# Defect formation energy and maximum shift of a host atom across carbon vacancies in crystals that contain carbon, as calculated

The defect formation energy and maximum shift of a host atom shown for these 11 carbon vacancies in crystals that contain carbon are calculated values, obtained with MACE-MPA-0 in MACE.

```
crystal     crystal structure                                              defect  defect formation energy (eV)  max. shift of a host atom (Å)
SiGe5C2                  P3m1           C vacancy (site 2 of 2), cell of 31 atoms                        -1.523                          1.435
WSiC2                  P6_3mc  C vacancy (next to 1 Si and 3 W), cell of 31 atoms                         0.240                          0.642
SiSn3C4                 P-43m                         C vacancy, cell of 31 atoms                         0.294                          0.160
Si9SnC2                    Cm          C vacancy (next to 4 Si), cell of 35 atoms                         0.332                          1.645
TiNbCN                 P4/mmm                         C vacancy, cell of 31 atoms                         0.687                          0.116
HfTiC2                   R-3m                         C vacancy, cell of 27 atoms                         0.874                          0.147
ZrC                 rock salt                         C vacancy, cell of 31 atoms                         0.910                          0.097
Si5C3                      Cm           C vacancy (site 3 of 3), cell of 31 atoms                         1.283                          1.428
TaWC2                    Pmm2  C vacancy (next to 4 Ta and 2 W), cell of 31 atoms                         1.437                          0.031
Hf2Ti3C2N3                R3m           C vacancy (site 2 of 2), cell of 39 atoms                         1.550                          0.118
HfTaAlC                 P-3m1          C vacancy (next to 6 Hf), cell of 31 atoms                         2.747                          0.027
```

Where the defect formation energy is higher, the maximum shift of a host atom is usually smaller. The C vacancy in Si5C3 and the C vacancy in TiNbCN do not fit the pattern. The defect formation energy of the C vacancy in Si5C3, 1.283 eV, is higher than that of the C vacancy in TiNbCN, 0.687 eV, but its maximum shift of a host atom is larger: 1.428 Å versus 0.116 Å. At the top stands the C vacancy in Si9SnC2, whose maximum shift of a host atom of 1.645 Å is the largest in the table. At the other end lies the C vacancy in HfTaAlC, at 0.027 Å.

These are neutral defects. Their energies are calculated for atoms exchanged with the pure elements.